Crystals that contain phosphorus, formation energies

Table of formation energies for 8 crystals that contain phosphorus. The calculations were done in VASP 6.6.1 with PBE. The mean atomic mass is not a calculated result. It follows directly from the formula.

```
crystal            mean atomic mass (u)  formation energy (eV/atom)
Sc2BeP2S (P-6m2)                     32                      -0.930
Sr5P3O12 (P-1)                       36                      -2.302
Co3Ni3P4 (Pmm2)                      48                      -0.512
Al3PN2 (Cmc2_1)                      23                      -1.019
Al6AsP5 (P3m1)                       33                      -0.598
Ba2Fe4AsP3 (Amm2)                    67                      -0.773
FeCoP (Amm2)                         49                      -0.522
AlIn3BiP3 (Amm2)                     84                      -0.025
```

Of all crystals in the table, AlIn3BiP3 has the highest formation energy (-0.025 eV/atom) and Sr5P3O12 the lowest formation energy (-2.302 eV/atom). In most cases the crystal with the higher mean atomic mass also has the higher formation energy. Not every pair follows it. For Sr5P3O12 the mean atomic mass is 36 u and for Sc2BeP2S it is 32 u, but the formation energy of Sr5P3O12 (-2.302 eV/atom) is lower than that of Sc2BeP2S (-0.930 eV/atom).